**Crystals of space group P6/mmm and their calculated density of states near the Fermi level, degree of spin polarisation near the Fermi level and maximum atomic spin moment**

The table lists the density of states near the Fermi level, degree of spin polarisation near the Fermi level and maximum atomic spin moment of 6 crystals of space group P6/mmm. All values were calculated with HSE06 in the unnamed code. The geometries come from an earlier relaxation with PBEsol, a separate method.

```
crystal   DOS within 0.2 eV of the Fermi level (states/eV per atom)  degree of spin polarisation (%)  max. spin moment of an atom (μB)
Mn3CdGe2                                                        0.4                             50.3                             3.529
CrB2                                                            0.2                             28.2                             2.244
GaCo3Ge2                                                        0.2                             20.5                             0.481
Mn3Ge2Sn                                                        0.4                             17.9                             3.181
Mn3Ge2Pb                                                        0.5                             12.7                             3.331
Mn3ZnGe2                                                        0.3                              9.7                             3.128
```

The maximum atomic spin moment ranges from 0.481 μB for GaCo3Ge2 to 3.529 μB for Mn3CdGe2. The table shows a tendency. The maximum atomic spin moment mostly grows with the density of states near the Fermi level. Compare Mn3Ge2Pb with Mn3CdGe2. The density of states near the Fermi level is higher for Mn3Ge2Pb (0.5 states/eV per atom against 0.4 states/eV per atom). The maximum atomic spin moment is smaller for Mn3Ge2Pb (3.331 μB against 3.529 μB). This runs against the tendency.